## Table of calculated effective hole mass, band gap and density: crystals that contain sulfur

Listed below are 14 crystals that contain sulfur together with their effective hole mass, band gap and density. Each value comes from a calculation with r2SCAN+D3(BJ)-ATM in the unnamed code.

| crystal | hole mass (mₑ) | band gap (eV) | density (g/cm³) |
|---|---|---|---|
| Mg2Zn2CdS5 (Imm2) | 0.67 | 2.70 | 3.47 |
| NaLuSeS (I4_1md) | 0.53 | 2.27 | 5.79 |
| GaS (P6_3/mmc) | 0.50 | 1.94 | 3.89 |
| SrSnS2 (P2_1/c) | 0.30 | 1.55 | 4.30 |
| Ga4TeSe2S (Cm) | 0.37 | 1.30 | 4.86 |
| NaY2CuS4 (Cmcm) | 0.74 | 1.15 | 3.83 |
| Ga2In2Se3S (P3m1) | 0.31 | 1.13 | 5.00 |
| MoS2 (R3m) | 0.75 | 1.04 | 4.89 |
| WMoSeS3 (P3m1) | 0.77 | 1.04 | 6.70 |
| CaBiS2F (P4/nmm) | 0.18 | 1.00 | 5.19 |
| ZrHf3Se3S5 (Cm) | 0.31 | 0.89 | 5.94 |
| ZrPtSe2S2 (P2/m) | 0.59 | 0.69 | 6.22 |
| In4TeSeS2 (P3m1) | 0.35 | 0.62 | 5.12 |
| NbReMoS6 (Cm) | 0.89 | 0.60 | 5.70 |

The effective hole mass ranges from 0.18 mₑ for CaBiS2F to 0.89 mₑ for NbReMoS6. There is no clear connection between the effective hole mass and the band gap of these crystals. Averaged over the 3 crystals that contain molybdenum, the effective hole mass is 0.80 mₑ, compared with 0.44 mₑ for the rest.